### Crystals of space group R3 that contain oxygen: longitudinal speed of sound and lattice parameter a

Below are the longitudinal speed of sound and lattice parameter a of 20 crystals of space group R3 that contain oxygen. All values come from calculations with r2SCAN in the unnamed code.

<table>
<tr><th>crystal</th><th>longitudinal speed of sound (km/s)</th><th>a (Å)</th></tr>
<tr><td>ScAlGaInO6</td><td>7.806</td><td>5.1616</td></tr>
<tr><td>MgHf2ZnO6</td><td>5.697</td><td>5.3164</td></tr>
<tr><td>YScGa2O6</td><td>7.297</td><td>5.2722</td></tr>
<tr><td>Lu2MgHfO6</td><td>5.421</td><td>5.4682</td></tr>
<tr><td>Y3AlO6</td><td>7.022</td><td>5.5400</td></tr>
<tr><td>AlGa3O6</td><td>8.171</td><td>4.9286</td></tr>
<tr><td>YAlGaInO6</td><td>6.870</td><td>5.2739</td></tr>
<tr><td>LiTaNbAgO6</td><td>5.201</td><td>5.3810</td></tr>
<tr><td>LaScFeBiO6</td><td>5.478</td><td>5.6820</td></tr>
<tr><td>Al3GaO6</td><td>9.766</td><td>4.8158</td></tr>
<tr><td>GdGa3O6</td><td>6.290</td><td>5.2101</td></tr>
<tr><td>YSc2InO6</td><td>7.245</td><td>5.4985</td></tr>
<tr><td>Ga3InO6</td><td>7.006</td><td>5.1176</td></tr>
<tr><td>Al2GaInO6</td><td>8.040</td><td>5.1059</td></tr>
<tr><td>Mg2SiSnO6</td><td>8.029</td><td>5.0284</td></tr>
<tr><td>Lu2AlGaO6</td><td>5.782</td><td>5.2766</td></tr>
<tr><td>Li2TaNbO6</td><td>6.183</td><td>5.1362</td></tr>
<tr><td>Mg2Zn3CdO6</td><td>6.030</td><td>5.7451</td></tr>
<tr><td>La4Y2O9</td><td>5.310</td><td>6.6636</td></tr>
<tr><td>Sc2AlBiO6</td><td>6.747</td><td>5.3463</td></tr>
</table>

The largest lattice parameter a in the table belongs to La4Y2O9 (6.6636 Å), the smallest to Al3GaO6 (4.8158 Å). The lattice parameter a and the longitudinal speed of sound tend to move in opposite directions: crystals with a larger lattice parameter a mostly show a lower longitudinal speed of sound. Compare Y3AlO6 and Lu2AlGaO6. Although the lattice parameter a of Y3AlO6 is larger (5.5400 Å against 5.2766 Å), its longitudinal speed of sound (7.022 km/s) is higher than the 5.782 km/s of Lu2AlGaO6. Consider Al2GaInO6 and Li2TaNbO6: the lattice parameters a are nearly equal, 5.1059 Å and 5.1362 Å, but the longitudinal speeds of sound are 8.040 km/s and 6.183 km/s. On average, the lattice parameter a is 5.6496 Å for the 5 crystals that contain yttrium and 5.2480 Å for the rest.